Each row gives one of 7 films with (11-20) faces. The columns hold the electron affinity, ionisation energy and band gap, as calculated with PBE+D3 in VASP. PBEsol was used for the preceding structure relaxation.

| crystal | crystal structure | film | electron affinity (eV) | ionisation energy (eV) | band gap (eV) |
|---|---|---|---|---|---|
| CaSb2O6(11-20) | P-31m | 7.9 Å | 5.4 | 7.1 | 1.724 |
| SrClF(11-20) | P6_3/mmc | 8.2 Å | 1.5 | 6.8 | 5.297 |
| Cd2HgSeS2(11-20) | P3m1 | 6.3 Å | 4.2 | 5.6 | 1.383 |
| Al3As2P(11-20) | P3m1 | 7.9 Å | 4.3 | 5.5 | 1.173 |
| MgZnHgTe3(11-20) | P3m1 | 11.2 Å | 3.9 | 5.2 | 1.288 |
| MgSiN2(11-20) | R3m | 9.2 Å | 3.1 | 4.7 | 1.569 |
| AlBP2(11-20) | R3m | 5.3 Å | 3.9 | 4.6 | 0.632 |

Of all entries, SrClF(11-20) shows the largest band gap (5.297 eV). The smallest band gap belongs to AlBP2(11-20) (0.632 eV). Where the ionisation energy is higher, the band gap is mostly larger too. Al3As2P(11-20) and MgSiN2(11-20) do not fit the tendency. The ionisation energy is 5.5 eV for Al3As2P(11-20) and 4.7 eV for MgSiN2(11-20). The band gap is 1.173 eV for Al3As2P(11-20) and 1.569 eV for MgSiN2(11-20), so the band gap of Al3As2P(11-20) is smaller.